### Computed volume per atom, elastic constant C33 and density for crystals of space group R-3 that contain sulfur

The table below lists the volume per atom, elastic constant C33 and density of 9 crystals of space group R-3 that contain sulfur, all calculated with SevenNet-l3i5 in SevenNet.

| crystal | volume per atom (Å³) | C33 (GPa) | density (g/cm³) |
|---|---|---|---|
| LiNbS3 | 20.19 | 47.0 | 3.2 |
| Li2NbSbS6 | 20.14 | 58.4 | 3.5 |
| Li2NbVS6 | 17.84 | 110.8 | 3.3 |
| Li2NbBiS6 | 21.39 | 38.5 | 3.9 |
| Li2TaNbS6 | 19.08 | 105.5 | 4.2 |
| AlGaS3 | 18.10 | 151.9 | 3.5 |
| Mg6TeSO12 | 10.73 | 216.5 | 3.8 |
| NiMo6S8 | 17.92 | 216.8 | 5.5 |
| Al3GaS6 | 18.47 | 113.9 | 3.1 |

At the top end of the elastic constant C33 values sits NiMo6S8 with 216.8 GPa. At the bottom end is Li2NbBiS6 with 38.5 GPa. Crystals with a higher elastic constant C33 tend to have a smaller volume per atom, though not necessarily without exceptions. The trend does not hold for AlGaS3 and Li2NbVS6. Although the elastic constant C33 of AlGaS3 is higher (151.9 GPa versus 110.8 GPa), its volume per atom (18.10 Å³) is larger than that of Li2NbVS6 (17.84 Å³). With a nearly equal elastic constant C33 (216.5 GPa versus 216.8 GPa), Mg6TeSO12 and NiMo6S8 still have a markedly different volume per atom, 10.73 Å³ versus 17.92 Å³.